## Computed formation energy and band gap for crystals of space group Pm that contain tin

All values in the table were calculated with r2SCAN in GPAW and give the formation energy and band gap of 6 crystals of space group Pm that contain tin.

```json
[
  {"crystal": "K2GeSnBr6", "formation energy (eV/atom)": -1.35, "band gap (eV)": 3.08},
  {"crystal": "K2GeSnI6", "formation energy (eV/atom)": -1.07, "band gap (eV)": 2.20},
  {"crystal": "InAg3Au2Sn2", "formation energy (eV/atom)": -0.05, "band gap (eV)": 0.00},
  {"crystal": "Si5GeSn2C4", "formation energy (eV/atom)": 0.66, "band gap (eV)": 0.00},
  {"crystal": "SiGeSn3", "formation energy (eV/atom)": 0.09, "band gap (eV)": 0.00},
  {"crystal": "K2GeSnCl6", "formation energy (eV/atom)": -1.54, "band gap (eV)": 3.39}
]
```

Where the band gap is larger, the formation energy is mostly lower. The mean band gap is 2.89 eV for the 3 crystals that contain potassium and 0.00 eV for the others. Going down the group in K2GeSnCl6 3.39 eV, K2GeSnBr6 3.08 eV, K2GeSnI6 2.20 eV, with only one element replaced, the band gap decreases throughout.

The calculations leave open whether all of these crystals can be made, and some of them exist only on paper.